# Summary of surface energy, band gap and electron affinity across films that contain gallium

You'll find 15 films that contain gallium listed below together with their surface energy, band gap and electron affinity, each calculated with PBE using Quantum ESPRESSO.

| crystal | crystal structure | film | surface energy (J/m²) | band gap (eV) | electron affinity (eV) |
|---|---|---|---|---|---|
| AlGa5P6(010) | Cm | 5.8 Å | 0.8 | 0.52 | 5.00 |
| ScAlGaN3(010) | Imm2 | 4.4 Å | 0.9 | 1.85 | 2.57 |
| Ga2InP3(110) | Cmc2_1 | 3.9 Å | 0.5 | 2.12 | 3.52 |
| GaInN2(11-20) | R3m | 8.5 Å | 1.2 | 0.59 | 4.64 |
| GaBiO3(001) | C2/m | 13.8 Å | 0.3 | 1.96 | 3.14 |
| NbGaO4(100) | Cmmm | 9.8 Å | 1.8 | 0.15 | 6.60 |
| Al2Ga3As3P2(11-20) | R3m | 8.0 Å | 0.7 | 1.15 | 4.08 |
| Ga4As3P(010) | Cm | 10.1 Å | 0.6 | 0.89 | 4.12 |
| Al2Ga2SiO8(001) | C2/m | 15.0 Å | 1.5 | 1.71 | 4.93 |
| Sc2Al3GaN6(100) | C2/m | 9.1 Å | 2.3 | 0.84 | 3.02 |
| Ga3AsP2(11-20) | P3m1 | 3.9 Å | 0.5 | 1.82 | 3.65 |
| AlGaPN(11-20) | P3m1 | 10.6 Å | 0.3 | 0.42 | 4.64 |
| GaInS3(10-10) | R32 | 7.4 Å | 0.0 | 1.32 | 4.96 |
| AlGa2As3(010) | Imm2 | 18.3 Å | 0.5 | 0.96 | 4.10 |
| Al3GaSb2P2(11-20) | R3m | 4.2 Å | 0.4 | 1.72 | 3.71 |

On the whole, crystals with a larger band gap have a smaller electron affinity, though not without exceptions. There are exceptions, such as Al2Ga2SiO8(001) compared with Sc2Al3GaN6(100). The band gap is larger for Al2Ga2SiO8(001), at 1.71 eV rather than 0.84 eV, and yet the electron affinity is larger, at 4.93 eV rather than 3.02 eV. If you take the 3 crystals that contain oxygen, their mean electron affinity comes to 4.89 eV, against 4.00 eV for the remainder. The electron affinity is largest for NbGaO4(100), at 6.60 eV, and smallest for ScAlGaN3(010), at 2.57 eV.